### Films with (11-20) faces: ionisation energy, band gap and electron affinity

The following table gives calculated values of ionisation energy, band gap and electron affinity for 17 films with (11-20) faces. All values were obtained with r2SCAN+D3(BJ) in VASP 6.6.1. Prior to these calculations, all structures were relaxed with r2SCAN.

<table>
<tr><th>crystal</th><th>crystal structure</th><th>film</th><th>ionisation energy (eV)</th><th>band gap (eV)</th><th>electron affinity (eV)</th></tr>
<tr><td>AlInSbP(11-20)</td><td>R3m</td><td>6.4 Å</td><td>5.3</td><td>0.67</td><td>4.643</td></tr>
<tr><td>InBSb2(11-20)</td><td>P3m1</td><td>4.0 Å</td><td>5.1</td><td>0.90</td><td>4.219</td></tr>
<tr><td>MgGeN2(11-20)</td><td>R3m</td><td>4.8 Å</td><td>5.3</td><td>0.99</td><td>4.322</td></tr>
<tr><td>Hg2TeS(11-20)</td><td>R3m</td><td>8.8 Å</td><td>5.4</td><td>1.00</td><td>4.398</td></tr>
<tr><td>Al2SbP(11-20)</td><td>P3m1</td><td>18.4 Å</td><td>4.8</td><td>1.00</td><td>3.828</td></tr>
<tr><td>In2SbAs(11-20)</td><td>R3m</td><td>8.9 Å</td><td>5.0</td><td>1.00</td><td>3.952</td></tr>
<tr><td>InAs(11-20)</td><td>wurtzite</td><td>10.7 Å</td><td>5.2</td><td>1.14</td><td>4.109</td></tr>
<tr><td>GaInSbP(11-20)</td><td>P3m1</td><td>8.4 Å</td><td>5.0</td><td>1.20</td><td>3.839</td></tr>
<tr><td>BaSrO2(11-20)</td><td>P-6m2</td><td>9.1 Å</td><td>2.2</td><td>1.31</td><td>0.871</td></tr>
<tr><td>Al4SbAs2P(11-20)</td><td>P3m1</td><td>10.2 Å</td><td>5.2</td><td>1.40</td><td>3.811</td></tr>
<tr><td>ZnCdHgTe3(11-20)</td><td>P3m1</td><td>9.0 Å</td><td>5.4</td><td>1.53</td><td>3.871</td></tr>
<tr><td>Ca2PI(11-20)</td><td>R-3m</td><td>17.2 Å</td><td>4.0</td><td>1.71</td><td>2.236</td></tr>
<tr><td>MgHgSe2(11-20)</td><td>R3m</td><td>6.4 Å</td><td>5.9</td><td>1.76</td><td>4.098</td></tr>
<tr><td>Mg3HgSe2S2(11-20)</td><td>P3m1</td><td>10.4 Å</td><td>6.1</td><td>2.15</td><td>3.948</td></tr>
<tr><td>Zn2TeSe(11-20)</td><td>P3m1</td><td>8.4 Å</td><td>5.8</td><td>2.41</td><td>3.371</td></tr>
<tr><td>Li2HCl(11-20)</td><td>R-3m</td><td>8.3 Å</td><td>5.5</td><td>4.15</td><td>1.351</td></tr>
<tr><td>CsSbF6(11-20)</td><td>R-3</td><td>3.8 Å</td><td>9.8</td><td>6.50</td><td>3.309</td></tr>
</table>

Of the crystals listed, AlInSbP(11-20) has the largest electron affinity, at 4.643 eV, and BaSrO2(11-20) the smallest electron affinity, at 0.871 eV. The table shows a broad inverse tendency: where the electron affinity is larger, the band gap is usually smaller. MgHgSe2(11-20) departs from this tendency. Its electron affinity is larger than that of Al2SbP(11-20) (4.098 eV against 3.828 eV), yet its band gap is larger (1.76 eV against 1.00 eV). Another such case is that of Mg3HgSe2S2(11-20) and BaSrO2(11-20). The electron affinity of Mg3HgSe2S2(11-20), 3.948 eV, is larger than that of BaSrO2(11-20), 0.871 eV, whereas the band gap of Mg3HgSe2S2(11-20) (2.15 eV) is larger than that of BaSrO2(11-20) (1.31 eV). A similar electron affinity does not guarantee a similar band gap: Zn2TeSe(11-20) and CsSbF6(11-20), at 3.371 eV and 3.309 eV, have a band gap of 2.41 eV and 6.50 eV respectively.